# Table of band gaps for crystals that contain oxygen

For 17 crystals that contain oxygen, the band gaps were calculated with GLLB-SC using GPAW and are given below. All calculations start from structures relaxed with LDA. Unlike the other columns, the mean atomic mass requires no calculation beyond the formula.

| crystal | band gap (eV) | mean atomic mass (u) |
|---|---|---|
| CO2 (Fd-3m) | 7.11 | 14.7 |
| Si3SnO8 (R3m) | 6.72 | 27.6 |
| Si3SnO8 (C2/m) | 6.28 | 27.6 |
| Li2MoSnO6 (R-3) | 4.26 | 32.5 |
| SrAs2O6 (P-31m) | 6.43 | 37.1 |
| HfTi3O8 (C222) | 4.56 | 37.5 |
| Zr2HfTiO8 (I-4) | 5.77 | 44.7 |
| BaTiO3 (R3m) | 4.20 | 46.6 |
| BaCaHfTiO6 (I-4) | 5.20 | 50.0 |
| Ba2ZrTiO6 (Amm2) | 5.03 | 51.0 |
| Ba2TiSnO6 (P4/mmm) | 3.99 | 53.7 |
| Ba2CaWO6 (I4/m) | 5.31 | 59.5 |
| PbTiO3 (P4mm) | 2.98 | 60.6 |
| Ta2O5 (Cmmm) | 4.51 | 63.1 |
| ZrTiPb2O6 (I4mm) | 3.95 | 64.9 |
| ZrSnPb2O6 (R3m) | 5.16 | 72.0 |
| HfTiPb2O6 (P4mm) | 4.15 | 73.7 |

The band gap ranges from 2.98 eV for PbTiO3 to 7.11 eV for CO2. As a tendency, the mean atomic mass is lower for the crystals with a larger band gap. Ba2CaWO6 does not follow this tendency: its band gap is larger than that of Li2MoSnO6 (5.31 eV compared with 4.26 eV), yet its mean atomic mass is higher (59.5 u compared with 32.5 u). With nearly equal band gap, 4.56 eV for HfTi3O8 and 4.51 eV for Ta2O5, the two crystals still differ clearly in mean atomic mass, 37.5 u compared with 63.1 u.